# Films that contain sulfur: calculated ionisation energy, electron affinity and minimum direct gap

Here we look at 10 films that contain sulfur. Their ionisation energy, electron affinity and minimum direct gap, given in the table, come from calculations with PBE+D3 carried out in CP2K. The calculations were done on structures relaxed beforehand with a separate method, PBE.

```
crystal,crystal structure,film,ionisation energy (eV),electron affinity (eV),minimum direct gap (eV)
In2S3(10-11),R-3c,11.0 Å,6.3,5.3,1.054
AlInS3(10-10),R-3,7.3 Å,6.4,5.0,1.465
CdS(10-10),wurtzite,10.9 Å,5.9,4.5,1.463
Zn3Te2S(10-10),–,"11 Å, S at the surface",5.5,4.3,1.233
Cd5Te2Se2S(11-20),R3m,8.9 Å,5.4,4.0,1.342
GaInS3(010),Cm,3.8 Å,6.2,4.0,2.351
Li4SiGeS6(010),Cm,11.8 Å,6.0,3.6,2.458
Zn6Cd2TeS7(11-20),–,"8 Å, Te at the surface",5.9,3.6,2.262
Cd5Te4S(11-20),R3m,4.6 Å,5.5,3.5,2.074
La2SO2(11-20),P-3m1,4.1 Å,4.5,1.7,2.990
```

The minimum direct gap is largest for La2SO2(11-20), at 2.990 eV, and smallest for In2S3(10-11), at 1.054 eV. If we order the crystals by electron affinity, the minimum direct gap mostly decreases along the list, so a larger electron affinity tends to come with a smaller minimum direct gap. One exception is AlInS3(10-10) compared with Zn3Te2S(10-10). Its electron affinity of 5.0 eV exceeds the 4.3 eV of Zn3Te2S(10-10), while its minimum direct gap of 1.465 eV is larger than the 1.233 eV of Zn3Te2S(10-10).